Calculated values of mean nearest-neighbour distance and surface energy, films with (11-20) faces

Values of mean nearest-neighbour distance and surface energy were calculated for 13 films with (11-20) faces using MACE-MPA-0 in MACE 0.3.16 and are tabulated here.

```
crystal	crystal structure	film	mean nearest-neighbour distance (Å)	surface energy (J/m²)
ZnHgTeS(11-20)	R3m	6.5 Å	2.4535	0.2
Cd2SeS(11-20)	R3m	4.3 Å	2.5300	0.2
InAlSb2(11-20)	P3m1	8.9 Å	2.7172	0.4
Ga2PN(11-20)	P3m1	7.0 Å	2.0155	0.4
Ga2SbAs(11-20)	R3m	10.4 Å	2.5190	0.5
NaSn2As2(11-20)	R-3m	6.1 Å	2.7214	0.5
GaAs(11-20)	wurtzite	6.1 Å	2.4501	0.5
CdCu2Sn(11-20)	P-6m2	4.2 Å	2.5955	0.7
SrTa2O6(11-20)	P-31m	5.3 Å	1.9622	0.7
SrGeTeO6(11-20)	P312	5.1 Å	1.9035	1.0
AlInO3(11-20)	R3m	11.4 Å	1.9123	1.1
GaAlN2(11-20)	R-3m	8.9 Å	1.9839	1.9
TiSiC2(11-20)	R3m	8.0 Å	1.8830	1.9
```

Across the table, NaSn2As2(11-20) is at the top end of the mean nearest-neighbour distance range with 2.7214 Å, and TiSiC2(11-20) is at the bottom end with 1.8830 Å. There is an inverse tendency: where the mean nearest-neighbour distance is larger, the surface energy is usually lower. One exception is CdCu2Sn(11-20) compared with Ga2PN(11-20). Its mean nearest-neighbour distance of 2.5955 Å exceeds the 2.0155 Å of Ga2PN(11-20), while its surface energy of 0.7 J/m² is higher than the 0.4 J/m² of Ga2PN(11-20). A further case concerns NaSn2As2(11-20) and ZnHgTeS(11-20). Here NaSn2As2(11-20) has the larger mean nearest-neighbour distance, 2.7214 Å against 2.4535 Å for ZnHgTeS(11-20), and its surface energy (0.5 J/m²) is still higher than that of ZnHgTeS(11-20) (0.2 J/m²). Despite a similar mean nearest-neighbour distance of 1.9123 Å for AlInO3(11-20) and 1.8830 Å for TiSiC2(11-20), the two differ in surface energy: 1.1 J/m² against 1.9 J/m².